## Mean nearest-neighbour distance, work function and surface energy for a set of films with (0001) faces

For 8 films with (0001) faces, mean nearest-neighbour distance, work function and surface energy were computed at the PBE level using VASP 6.6.1 and are summarized in the table.

| crystal | crystal structure | film | mean nearest-neighbour distance (Å) | work function (eV) | surface energy (J/m²) |
|---|---|---|---|---|---|
| Ru(0001) | hcp | 12.9 Å | 2.614 | 5.02 | 2.6 |
| Cu(0001) | P6_3/mmc | 6.3 Å | 2.544 | 4.71 | 1.3 |
| Te(0001) | P3_221 | 13.9 Å | 2.818 | 4.55 | 0.5 |
| WSn2(0001) | P6_222 | 5.0 Å | 2.772 | 4.37 | 0.9 |
| Ga3Ni2(0001) | P-3m1 | 9.8 Å | 2.446 | 4.28 | 1.3 |
| Zn(0001) | hcp | 9.9 Å | 2.633 | 4.21 | 0.3 |
| Al(0001) | hcp | 11.7 Å | 2.857 | 4.12 | 0.8 |
| Pb(0001) | hcp | 8.9 Å | 3.515 | 4.08 | 0.4 |

In most cases the mean nearest-neighbour distance is smaller where the surface energy is higher. For Al(0001) and Zn(0001) the trend does not hold: Al(0001) has the higher surface energy (0.8 J/m², 0.3 J/m² for Zn(0001)), and its mean nearest-neighbour distance of 2.857 Å is larger than the 2.633 Å of Zn(0001). The largest mean nearest-neighbour distance is found for Pb(0001), the smallest mean nearest-neighbour distance for Ga3Ni2(0001).